## Distance to the site's neighbours and change in volume per atom of nitrogen-doped crystals that contain sulfur

The distance to the site's neighbours and change in volume per atom of 7 nitrogen-doped crystals that contain sulfur are collected here. Each value is the result of a calculation with r2SCAN in the unnamed plane-wave code.

| crystal | crystal structure | defect | mean distance to neighbours (Å) | change in volume (%) |
|---|---|---|---|---|
| Zn3Hg2S5 | R3m | N-doped, cell of 30 atoms | 1.97 | -3.7 |
| Cu3AsS4 | I-42m | N-doped, cell of 32 atoms | 1.93 | -3.0 |
| In4SeS3 | Pm | N-doped, cell of 32 atoms | 2.12 | -3.9 |
| Mg2Zn3S5 | R3m | N-doped, cell of 30 atoms | 2.01 | -3.5 |
| Cu2GeS3 | Imm2 | N-doped, cell of 30 atoms | 1.90 | -3.0 |
| La4Se3S | Pm-3m | N-doped, cell of 32 atoms | 2.72 | -1.2 |
| CuAsS | Pnma | N-doped, cell of 24 atoms | 1.93 | -3.7 |

N-doped La4Se3S has the largest change in volume per atom in the table, -1.2 %. The smallest change in volume per atom belongs to N-doped In4SeS3, at -3.9 %. Sorted by change in volume per atom, the crystals show no orderly pattern in their distances to the site's neighbours.